Using CHGNet 0.3.0 in the chgnet package, we calculated the mean nearest-neighbour distance and surface energy of 13 films that contain aluminium, and the results are listed below.

```
crystal          crystal structure    film  mean nearest-neighbour distance (Å)  surface energy (J/m²)
AlBN2(11-20)                  P3m1   4.3 Å                               1.5685                  0.679
Al2O3(110)                    C2/m  11.4 Å                               1.7713                  1.568
AlN(110)               zinc blende  10.8 Å                               1.8602                  1.648
NaAlO2(11-20)                 R-3m   5.7 Å                               1.9497                  0.783
YAlO3(11-20)                  R-3c  10.6 Å                               1.9540                  0.967
ScAlGaN3(110)                 I4mm   4.3 Å                               2.0223                  0.405
Al2BAsP2(100)                 Imm2   9.2 Å                               2.1116                  0.378
AlGaS3(001)                   C2/m   6.9 Å                               2.2894                  0.426
AlP(110)               zinc blende   7.7 Å                               2.3487                  0.531
AlAs(110)              zinc blende   4.0 Å                               2.4160                  0.457
AlIn2P3(10-10)               P-3m1   6.5 Å                               2.4829                  0.108
AlSb(11-20)               wurtzite   4.4 Å                               2.6274                  0.356
Al2InSb3(11-20)               P3m1   6.7 Å                               2.6721                  0.255
```

There is a general tendency for the mean nearest-neighbour distance to be smaller in crystals whose surface energy is higher. Counterexample: AlP(110), surface energy 0.531 J/m², mean nearest-neighbour distance 2.3487 Å, against ScAlGaN3(110), surface energy 0.405 J/m², mean nearest-neighbour distance 2.0223 Å. The surface energy is higher for AlP(110), the mean nearest-neighbour distance larger. Likewise, the surface energy of AlAs(110) (0.457 J/m²) is higher than that of Al2BAsP2(100) (0.378 J/m²), yet the mean nearest-neighbour distance of AlAs(110) is larger, at 2.4160 Å against 2.1116 Å.